Table of density of states near the Fermi level and density for crystals of space group P3m1

I ran LDA calculations in VASP for 9 crystals of space group P3m1. The table gives their density of states near the Fermi level and density. Unlike the other columns, the mean atomic mass is fixed by the formula.

```
crystal	DOS within 0.2 eV of the Fermi level (states/eV per atom)	density (g/cm³)	mean atomic mass (u)
OsPbAsP	0.62	8.958	125.83
AlNiCu	0.51	7.059	49.74
InNiAu	0.49	13.296	123.49
HfNbW2N4	0.46	13.975	86.89
TaNbWP3	0.35	10.227	91.77
HfWCN	0.34	14.905	97.09
SiSn	0.17	4.646	73.40
AlBPN	0.13	2.699	20.69
B4PN3	0.08	3.443	14.53
```

OsPbAsP has the highest density of states near the Fermi level in the table, at 0.62 states/eV per atom. B4PN3 has the lowest, at 0.08 states/eV per atom. Crystals with a higher mean atomic mass mostly have a higher density of states near the Fermi level as well. It is a tendency, not a strict rule. HfWCN and AlNiCu go against this. HfWCN has the higher mean atomic mass, 97.09 u against 49.74 u. Yet its density of states near the Fermi level is lower, 0.34 states/eV per atom against 0.51 states/eV per atom. For the 4 crystals that contain nitrogen, I get a mean density of states near the Fermi level of 0.25 states/eV per atom. The remaining ones give 0.43 states/eV per atom.

Whether every crystal here can be made is a separate question. These calculations do not answer it, and some of the crystals exist only on paper.